Computed densities of states near the Fermi level for crystals of three elements

For 9 crystals of three elements, the densities of states near the Fermi level were calculated with rev-vdW-DF2 using CP2K, and the results are collected below. The geometries come from a prior relaxation with LDA. Mean atomic masses follow directly from the formulas and are not calculation results.

```
crystal,structure,DOS within 0.2 eV of the Fermi level (states/eV per atom),mean atomic mass (u)
ScBN2,R-3m,0.015,20.9
LiAgH2,I4_1/amd,0.034,29.2
ZrHfC2,P4/mmm,0.136,73.4
Ta3NbSi4,Pmm2,0.342,93.5
TaVC2,R-3m,0.386,64.0
Ta3VSi4,Pmm2,0.394,88.3
HfTa3Si4,Pmm2,0.410,104.2
Ta2VC3,Immm,0.411,74.8
ZrTa3Si4,Pmm2,0.451,93.3
```

ZrTa3Si4 has the highest density of states near the Fermi level (0.451 states/eV per atom) and ScBN2 the lowest density of states near the Fermi level (0.015 states/eV per atom). Crystals with a higher density of states near the Fermi level tend to have a higher mean atomic mass as well. The trend does not hold for Ta2VC3 and Ta3NbSi4, among others: Ta2VC3 has the higher density of states near the Fermi level of the two (0.411 states/eV per atom against 0.342 states/eV per atom) but a lower mean atomic mass (74.8 u against 93.5 u). ZrTa3Si4 and HfTa3Si4 likewise deviate from the trend. With 0.451 states/eV per atom, the density of states near the Fermi level of ZrTa3Si4 is higher than the 0.410 states/eV per atom of HfTa3Si4, but the mean atomic mass of ZrTa3Si4 is lower: 93.3 u against 104.2 u. The 6 crystals that contain tantalum have a mean density of states near the Fermi level of 0.399 states/eV per atom, the others one of 0.062 states/eV per atom.